Using the unnamed code and r2SCAN+rVV10, we obtained the gap between filled and empty levels and maximum atomic spin moment of 6 fluorine interstitials, listed in the table that follows. Structural relaxation was carried out separately, with r2SCAN, ahead of these calculations.

```
crystal      crystal structure                            defect  gap between filled and empty levels (eV)  max. spin moment of an atom (μB)
LiF                  rock salt  F interstitial, cell of 33 atoms                                       2.2                               0.4
ZnAl3GaCdO8                R3m  F interstitial, cell of 29 atoms                                       1.5                               0.6
LiCoO2                    R-3m  F interstitial, cell of 29 atoms                                       1.0                               0.4
MnCO3                     R-3c  F interstitial, cell of 41 atoms                                       0.5                               4.3
GeBi2O5                 Cmc2_1  F interstitial, cell of 33 atoms                                       0.4                               0.3
CsRbNi2Cl6               P-6m2  F interstitial, cell of 31 atoms                                       0.1                               1.6
```

At the top end of the maximum atomic spin moment values sits the F interstitial in MnCO3 with 4.3 μB. At the bottom end is the F interstitial in GeBi2O5 with 0.3 μB. The maximum atomic spin moment and the gap between filled and empty levels vary largely independently of each other across the table.